### Table of band gap and lattice parameter c for crystals of space group I-42d that contain tellurium

The values below are band gap and lattice parameter c of 14 crystals of space group I-42d that contain tellurium, computed with PBEsol as implemented in the unnamed plane-wave code.

| crystal | band gap (eV) | c (Å) |
|---|---|---|
| LiAlTe2 | 2.25 | 11.75 |
| LiGaTe2 | 1.69 | 11.77 |
| Ga2GeTe | 0.24 | 11.91 |
| AlCuTe2 | 1.14 | 11.94 |
| AlAgTe2 | 1.10 | 12.11 |
| AlAuTe2 | 0.25 | 12.23 |
| ScCuTe2 | 0.95 | 12.28 |
| YCuTe2 | 1.02 | 12.49 |
| In2GeTe | 0.00 | 12.76 |
| Sc2GeTe | 0.40 | 12.80 |
| MgHgTe2 | 0.78 | 13.01 |
| Tl2GeTe | 0.00 | 13.15 |
| Lu2GeTe | 0.33 | 13.29 |
| Sc2SnTe | 0.22 | 13.76 |

Where the lattice parameter c is larger, the band gap is usually smaller. The tendency does not hold for YCuTe2 and Ga2GeTe. With 12.49 Å against 11.91 Å, YCuTe2 leads in lattice parameter c, while its band gap of 1.02 eV is larger than the 0.24 eV of Ga2GeTe. For the 5 crystals that contain germanium, the mean band gap comes to 0.19 eV. The remaining crystals average 1.04 eV.